# Formation energy and maximum atomic spin moment of crystals of four elements

Here we list formation energy and maximum atomic spin moment for 6 crystals of four elements. The calculations used PBE and were run in CP2K. Note on mean atomic mass: it is derived from the formula alone.

| crystal | structure | mean atomic mass (u) | formation energy (eV/atom) | max. spin moment of an atom (μB) |
|---|---|---|---|---|
| TaNbCoRu5 | Pmm2 | 105 | -0.154 | 0.000 |
| Mn2Al6Cu3Re | C2/m | 54 | -0.207 | 2.799 |
| NbAlCoNi | P4mm | 59 | -0.382 | 0.146 |
| AlGaCoPd | P4mm | 66 | -0.553 | 0.824 |
| ZrHfCrN3 | P3m1 | 61 | -1.408 | 2.453 |
| Ba2MnSnO6 | P-3m1 | 54 | -2.098 | 2.915 |

- TaNbCoRu5 has the highest formation energy in the table, -0.154 eV/atom. Ba2MnSnO6 has the lowest formation energy, -2.098 eV/atom.
- The table shows a trend. Where the maximum atomic spin moment is larger, the formation energy is mostly lower.
- Mn2Al6Cu3Re is an exception. Its maximum atomic spin moment is larger than that of AlGaCoPd (2.799 μB against 0.824 μB). Yet its formation energy is higher: -0.207 eV/atom against -0.553 eV/atom.
- Of the crystals listed, 3 contain cobalt. On average their formation energy is -0.363 eV/atom. The other crystals average -1.238 eV/atom.